This table covers 11 crystals that contain zirconium. Its columns give the maximum zone-centre phonon frequency without LO shift, band gap and minimum optical phonon frequency. The numbers come from LDA calculations run in VASP 6.6.1.

```
crystal      structure  max. phonon at Γ, no LO shift (cm⁻¹)  band gap (eV)  min. optical phonon at Γ (cm⁻¹)
Zr5SiN8            I-4                                   781           1.51                              −72
ZrTi3O8           P2/m                                   811           1.95                              −40
Ba2ZrHfO6        Fm-3m                                   825           3.27                              −25
ZrTiSi2           Pmmm                                   379           0.00                               54
ZrTiPb2S2O4       I4mm                                   734           1.19                               69
ZrTiSi2           Cmmm                                   357           0.00                               72
Zr2Au           I4/mmm                                   215           0.00                               95
ZrO2            P2_1/c                                   751           3.59                              117
MgZrTlIr         F-43m                                   283           0.69                              122
ZrO2            Pca2_1                                   725           3.86                              129
ZrHfC2          P4/mmm                                   572           0.00                              189
```

A pattern appears when we sort by band gap. As the band gap becomes larger, the maximum zone-centre phonon frequency without LO shift mostly becomes higher. Some crystals may break the pattern. Be careful with this trend. For ZrO2 (Pca2_1), the band gap is 3.86 eV and the maximum zone-centre phonon frequency without LO shift is 725 cm⁻¹. For Zr5SiN8, the band gap is 1.51 eV and the maximum zone-centre phonon frequency without LO shift is 781 cm⁻¹. Here the larger band gap comes with a maximum zone-centre phonon frequency without LO shift that is lower. Take the 5 crystals that contain oxygen. Their band gap averages 2.77 eV. The other crystals average 0.37 eV. Look at the signs of the phonon frequencies in this table. A negative value here stands for an imaginary frequency. An imaginary frequency means that the structure is not stable in this form.